The following data cover 11 crystals of two elements. Their density and mean nearest-neighbour distance were calculated with SCAN, using VASP. The column of mean atomic mass follows directly from each formula rather than from the calculations.

| crystal | structure | density (g/cm³) | mean atomic mass (u) | mean nearest-neighbour distance (Å) |
|---|---|---|---|---|
| Cu2Pt | antifluorite | 11.6 | 107.4 | 2.4631 |
| GdIr3 | R-3m | 17.9 | 183.5 | 2.6852 |
| Sn5C | P3m1 | 5.9 | 100.9 | 2.5322 |
| TaC2 | P6/mmm | 12.4 | 68.3 | 2.0499 |
| CdO | zinc blende | 6.5 | 64.2 | 2.1999 |
| RuSi | P6_3/mmc | 6.5 | 64.6 | 2.3253 |
| NaBi | P4/mmm | 6.9 | 116.0 | 3.3893 |
| CrC | rock salt | 6.4 | 32.0 | 2.0236 |
| SrTl | CsCl type | 7.4 | 146.0 | 3.4906 |
| MgO | rock salt | 3.7 | 20.2 | 2.0926 |
| TaSi2 | P6_222 | 9.2 | 79.0 | 2.5564 |

There is a general tendency for a larger mean nearest-neighbour distance to be accompanied by a higher mean atomic mass. The tendency does not hold for CdO and TaC2. Here the crystal with the larger mean nearest-neighbour distance, CdO (2.1999 Å against 2.0499 Å), has the lower mean atomic mass (64.2 u against 68.3 u). TaSi2 and Cu2Pt likewise break the trend. The mean nearest-neighbour distance of TaSi2 is larger, at 2.5564 Å compared with 2.4631 Å, whereas its mean atomic mass is lower: 79.0 u against 107.4 u for Cu2Pt.